### Crystals of space group P1: formation energy and band gap

For 17 crystals of space group P1, the formation energy and band gap were calculated with PBE using VASP, and the results are collected in the table below. The mean atomic mass is not a calculated result but follows directly from the chemical formula.

| crystal | mean atomic mass (u) | formation energy (eV/atom) | band gap (eV) |
|---|---|---|---|
| ZrTiSi2O8 | 26.9 | -2.976 | 4.1 |
| Mg4Si3GeN8 | 22.9 | -1.032 | 3.6 |
| Al4Ga3InN8 | 34.0 | -0.829 | 2.2 |
| Mg3Si2Ge2SnN8 | 31.6 | -0.608 | 1.8 |
| Zn4SiGeSn2N8 | 44.5 | -0.210 | 1.1 |
| TiGe3As4O2 | 59.7 | -0.509 | 0.3 |
| AlGaIn8As4P6 | 75.0 | -0.266 | 0.2 |
| AlGa4Sb3AsP | 77.7 | -0.228 | 0.2 |
| GaIn3Se3S3 | 74.7 | -0.464 | 0.0 |
| ZrW3O8 | 64.2 | -1.999 | 0.0 |
| Sc2Nb2AgAu | 96.8 | -0.109 | 0.0 |
| AlGaIn2Sb4 | 101.7 | -0.131 | 0.0 |
| Hf2Sn2TeSe2S5 | 86.7 | -0.814 | 0.0 |
| NbWMo2Si4Ge4 | 72.6 | -0.256 | 0.0 |
| AlGa2In3Sb6 | 103.5 | -0.124 | 0.0 |
| Nb8As7P | 81.2 | -0.729 | 0.0 |
| Nb4AsP3 | 67.4 | -0.941 | 0.0 |

Of the crystals listed, Sc2Nb2AgAu has the highest formation energy, at -0.109 eV/atom, and ZrTiSi2O8 the lowest formation energy, at -2.976 eV/atom. Crystals with a higher mean atomic mass tend, on the whole, to have a higher formation energy as well. One departure from the trend involves Hf2Sn2TeSe2S5 and Zn4SiGeSn2N8. The mean atomic mass is 86.7 u for Hf2Sn2TeSe2S5 and 44.5 u for Zn4SiGeSn2N8, whereas the formation energy is -0.814 eV/atom and -0.210 eV/atom respectively, so the formation energy of Hf2Sn2TeSe2S5 is lower despite its higher mean atomic mass. Averaged over the 3 crystals that contain oxygen, the formation energy is -1.828 eV/atom. For the remaining crystals the average is -0.481 eV/atom.

Calculated band gaps from PBE generally fall short of measured ones.